## Minimum direct gaps across crystals of four elements

Using VASP with HSE06, we obtained the minimum direct gaps of 14 crystals of four elements, listed in the table below. Before these calculations, all structures were relaxed with a different method, r2SCAN. The mean atomic mass column is computed from the chemical formula alone.

| crystal | structure | mean atomic mass (u) | minimum direct gap (eV) |
|---|---|---|---|
| SrGaBO4 | Pnma | 33.2 | 5.5 |
| KLaHf2O6 | Amm2 | 63.1 | 5.3 |
| HfAl2PbO6 | R32 | 53.6 | 4.4 |
| Ba2TiSnO6 | Pmm2 | 53.7 | 4.0 |
| Hf2TiSnO8 | I-42m | 54.3 | 3.8 |
| Ca2ScSbO6 | P4/mmm | 34.3 | 3.3 |
| Ca2CdSe2F2 | P-4m2 | 55.5 | 3.0 |
| Sr2CdSe2F2 | P-4m2 | 69.1 | 2.9 |
| GaInTeS2 | Imm2 | 75.3 | 2.7 |
| BaSrBi2O6 | Cm | 73.9 | 1.8 |
| MgSc4ZnSe8 | F-43m | 64.4 | 1.5 |
| LaGeNO2 | I2_12_12_1 | 51.5 | 1.1 |
| Mg3Hg3Te5Se | P3m1 | 116.0 | 1.0 |
| Al3In3Sb4As2 | P3m1 | 88.5 | 0.4 |

No crystal in the table exceeds the minimum direct gap of SrGaBO4, and none falls below that of Al3In3Sb4As2. The minimum direct gap and the mean atomic mass tend to move in opposite directions. Where the minimum direct gap is larger, the mean atomic mass is mostly lower. Compare KLaHf2O6 and LaGeNO2: the minimum direct gap is 5.3 eV for KLaHf2O6 and 1.1 eV for LaGeNO2, while the mean atomic mass is 63.1 u and 51.5 u. Against the tendency, the mean atomic mass of KLaHf2O6 is higher. The mean minimum direct gap is 4.5 eV for the 3 crystals that contain hafnium and 2.5 eV for the remaining ones.